Using MACE with MACE-MPA-0, I calculated the surface energy and mean nearest-neighbour distance of 8 films that contain germanium, as listed below.

| crystal | crystal structure | film | surface energy (J/m²) | mean nearest-neighbour distance (Å) |
|---|---|---|---|---|
| Hf2Ge(101) | I4/mcm | 10.3 Å | 1.83 | 2.7605 |
| HfTiSiGe(010) | Pm | 16.5 Å | 1.66 | 2.5558 |
| Ru2SiGe(100) | P2_1 | 4.8 Å | 1.64 | 2.4508 |
| GeSnO4(100) | Pmn2_1 | 9.3 Å | 1.48 | 1.9093 |
| NiPdGe(100) | P4/nmm | 5.5 Å | 1.39 | 2.4292 |
| CaBe2Ge2(100) | P4/nmm | 4.0 Å | 0.82 | 2.4123 |
| TiGeO4(100) | I-4m2 | 7.4 Å | 0.69 | 1.8459 |
| Ge3C(11-20) | P-6m2 | 9.0 Å | 0.18 | 2.1089 |

Hf2Ge(101) had the highest surface energy in the table (1.83 J/m²), and Ge3C(11-20) had the lowest surface energy (0.18 J/m²). Crystals with a higher surface energy mostly had a larger mean nearest-neighbour distance as well. This did not hold for GeSnO4(100) compared with CaBe2Ge2(100). With a higher surface energy of 1.48 J/m² against 0.82 J/m², GeSnO4(100) still had a smaller mean nearest-neighbour distance, 1.9093 Å against 2.4123 Å.